Below are 17 point defects in crystals that contain copper. The density of states near the Fermi level and distance to the site's neighbours in the table come from PBEsol calculations run in the unnamed code.

| crystal | crystal structure | defect | DOS within 0.4 eV of the Fermi level (states/eV per atom) | mean distance to neighbours (Å) |
|---|---|---|---|---|
| CuPSe | Pnma | Ni-doped, cell of 24 atoms | 0.292 | 2.237 |
| NiCuS2 | P3m1 | Zn-doped, cell of 36 atoms | 0.486 | 2.348 |
| Al5FeCu4 | P4/mmm | Co-doped, cell of 40 atoms | 0.311 | 2.448 |
| Cu3AsSe4 | I-42m | Sb-doped, cell of 32 atoms | 0.400 | 2.546 |
| Al2Cu | I4/mcm | 6.25% Ir | 0.374 | 2.547 |
| Cu3Pd | R-3m | 25% Zn, −1% biaxial strain in the (111) plane | 0.291 | 2.552 |
| Al5Ni2Cu3 | Cm | 16.7% Co | 0.324 | 2.555 |
| Ni3Cu3Sb2 | P-4m2 | Ge-doped, cell of 32 atoms | 0.532 | 2.577 |
| NiCu3Pt | R3m | 4.76% Mn | 0.789 | 2.607 |
| Cu3SbS4 | I-42m | Bi-doped, cell of 32 atoms | 0.406 | 2.610 |
| CoCuPt2 | Pmmm | 6.25% Pd | 0.950 | 2.649 |
| CuAu | P4/mmm | Pt-doped, cell of 32 atoms | 0.278 | 2.699 |
| Al2NiCu | P4/mmm | 12.5% Ag | 0.238 | 2.755 |
| Ti2CuAuSi4 | P-4m2 | Hf-doped, cell of 32 atoms | 0.435 | 2.807 |
| CuAg2Pd3Sn2 | Pmm2 | 12.5% As | 0.395 | 2.811 |
| MgAl2Cu | Cmcm | Li-doped, cell of 48 atoms | 0.272 | 2.964 |
| Hf2Cu | I4/mmm | 10% Zr, −0.8% biaxial strain in the (001) plane | 0.605 | 2.999 |

- There is no clear trend between the density of states near the Fermi level and the distance to the site's neighbours here.
- Averaged over the 5 entries that contain aluminium, the density of states near the Fermi level is 0.304 states/eV per atom. The remaining crystals average 0.488 states/eV per atom.
- CoCuPt2 with 6.25% Pd has the highest density of states near the Fermi level in the table at 0.950 states/eV per atom, and Al2NiCu with 12.5% Ag the lowest density of states near the Fermi level at 0.238 states/eV per atom.